Calculated density, formation energy and mean nearest-neighbour distance of crystals of three elements

The following table summarises calculated density, formation energy and mean nearest-neighbour distance for 12 crystals of three elements, obtained with PBEsol in VASP. Unlike the other columns, the mean atomic mass does not come from the calculations. It is fixed by the formula of each crystal.

```
crystal	structure	mean atomic mass (u)	density (g/cm³)	formation energy (eV/atom)	mean nearest-neighbour distance (Å)
NbInO4	I-4m2	45.29	5.406	-2.2807	2.00
Cr3CuN	Pm-3m	46.71	7.398	-0.1562	2.03
HfVO4	P2_1/c	48.90	7.398	-2.9781	1.94
TaV2C3	P-6m2	53.14	7.804	-0.3574	2.02
TaNb5C6	P-6	59.80	8.328	-0.1298	2.15
Y3AlC	Pm-3m	61.14	4.484	-0.4511	2.62
WBC	P-6m2	68.89	12.751	0.5807	1.92
AlBiSe3	R-3c	94.58	6.800	-0.4126	2.59
MgCd4Te5	R3m	111.19	5.422	-0.4664	2.80
TlAgSe2	I-42d	117.55	6.868	-0.1493	2.62
MgHgBi	P4/nmm	144.62	9.582	-0.1432	3.00
LuYTl6	P4/mmm	186.27	12.230	-0.2536	3.28
```

- The two ends of the range in formation energy are marked by WBC, with 0.5807 eV/atom, and by HfVO4, with -2.9781 eV/atom.
- The formation energy and the density broadly rise together. Where the formation energy is higher, the density is usually higher too.
- A counterexample is provided by Y3AlC, whose formation energy of -0.4511 eV/atom is higher than the -2.9781 eV/atom of HfVO4, while its density of 4.484 g/cm³ is lower than that of HfVO4, which is 7.398 g/cm³.
- A further exception is found in TlAgSe2 and TaV2C3. With -0.1493 eV/atom, TlAgSe2 has a higher formation energy than TaV2C3, which has -0.3574 eV/atom, but the density of TlAgSe2, 6.868 g/cm³, is lower than the 7.804 g/cm³ of TaV2C3.